For 12 point defects in crystals that contain oxygen, we calculated the change in volume per atom, distance to the site's neighbours and substitution energy with PET-OMat-S, using UPET, and the results are collected in the table below.

| crystal | crystal structure | defect | change in volume (%) | mean distance to neighbours (Å) | substitution energy (eV) |
|---|---|---|---|---|---|
| Cd2SnO4 | Pbam | Al-doped, cell of 28 atoms | -2.865 | 1.9878 | -1.27 |
| ScBiTeO2 | I4mm | Pb-doped, cell of 25 atoms | 0.551 | 2.4866 | -0.19 |
| Cu2O | Pn-3m | Ga-doped, cell of 24 atoms | 2.756 | 2.1845 | -0.10 |
| HfTiO4 | I-4m2 | Nb-doped, −1.6% biaxial strain in the (001) plane, cell of 30 atoms | 1.390 | 2.0183 | 1.71 |
| HfO2 | P4_2/nmc | Ti-doped, cell of 24 atoms | -2.271 | 1.8854 | 1.76 |
| BaCu2O2 | I4_1/amd | K-doped, cell of 30 atoms | -0.390 | 2.9121 | 2.07 |
| Ba2TiRuO6 | P4/mmm | Cs-doped, cell of 30 atoms | 1.331 | 2.9278 | 4.15 |
| ScGaCu2O4 | P-3m1 | Sn-doped, cell of 32 atoms | 1.089 | 2.0996 | 6.28 |
| Sc2AlInO6 | R3 | Pb-doped, cell of 40 atoms | 4.192 | 2.2677 | 6.28 |
| HfSiO4 | I4_1/amd | Sb-doped, cell of 48 atoms | 2.349 | 1.8787 | 7.13 |
| MgAl2O4 | R3m | Hg-doped, cell of 28 atoms | 5.823 | 2.1787 | 7.62 |
| InBO3 | R-3c | Hg-doped, cell of 40 atoms | 4.811 | 2.0615 | 9.15 |

Of all the entries, Hg-doped MgAl2O4 reaches the largest change in volume per atom, 5.823 %, whereas Al-doped Cd2SnO4 shows the smallest, -2.865 %. Crystals with a larger change in volume per atom tend to have a higher substitution energy as well. Compare Ga-doped Cu2O with Sn-doped ScGaCu2O4. The change in volume per atom is larger for Ga-doped Cu2O (2.756 % against 1.089 %), but the substitution energy of Ga-doped Cu2O is lower (-0.10 eV against 6.28 eV). Energies of the neutral defects are given relative to the pure elements, with which atoms are exchanged.